In this section we compare 13 crystals that contain tellurium. With B3LYP in PySCF 2.15.1, we calculate their minimum direct gaps, which the table lists. The crystal structures come from an earlier relaxation with PBEsol. The formula of each crystal fixes its mean atomic mass, so this column is not a result of the calculations.

| crystal | structure | mean atomic mass (u) | minimum direct gap (eV) |
|---|---|---|---|
| Cs2Te | P6_3/mmc | 131.14 | 3.156 |
| ZnTe | wurtzite | 96.49 | 2.663 |
| ZnTe | zinc blende | 96.49 | 2.566 |
| CdPbTe2 | R3m | 143.70 | 2.399 |
| Pb4Te2SeS | R3m | 149.38 | 2.199 |
| PbTe | rock salt | 167.40 | 1.627 |
| Cd2TeSe | R3m | 107.85 | 1.254 |
| GeTe | R3m | 100.11 | 1.239 |
| Cd2TeS | P3m1 | 96.12 | 1.106 |
| HgCdTe2 | P-4m2 | 142.05 | 0.873 |
| ZnHgTeSe | P3m1 | 118.14 | 0.824 |
| GeSn2Te3 | P-3m1 | 115.47 | 0.782 |
| CdHg2Te3 | Imm2 | 149.40 | 0.773 |

For this set of crystals, knowing the mean atomic mass tells us little about the minimum direct gap. Averaged over the 3 crystals that contain mercury, the minimum direct gap is 0.823 eV. For the remaining crystals, the mean is 1.899 eV.